## Crystals that contain tungsten: minimum direct gaps

For 10 crystals that contain tungsten, the table gives minimum direct gaps. The values come from LDA calculations run in GPAW. The structures used here had earlier been relaxed with PBEsol. The mean atomic mass follows directly from each formula and is not a result of the calculations. Not every crystal listed is known to be makeable. Calculations of this kind cannot decide that, and some exist only on paper.

| crystal | structure | minimum direct gap (eV) | mean atomic mass (u) |
|---|---|---|---|
| ZnCdW2O8 | P2 | 2.877 | 56 |
| CdCu2WO4 | I4mm | 0.526 | 61 |
| In6WO12 | R-3 | 2.044 | 56 |
| La2WO6 | Ccce | 3.069 | 62 |
| Ba2MgWO6 | Fm-3m | 2.896 | 58 |
| WMoO6 | P2_1 | 1.029 | 47 |
| WO3 | P-42_1m | 0.899 | 58 |
| Ba2SrWO6 | R-3 | 2.984 | 64 |
| Sr2ZnWO6 | P2_1/c | 3.127 | 52 |
| Ba2CaWO6 | Fm-3m | 2.797 | 59 |

Sorting the table by mean atomic mass leaves the minimum direct gap without any clear pattern.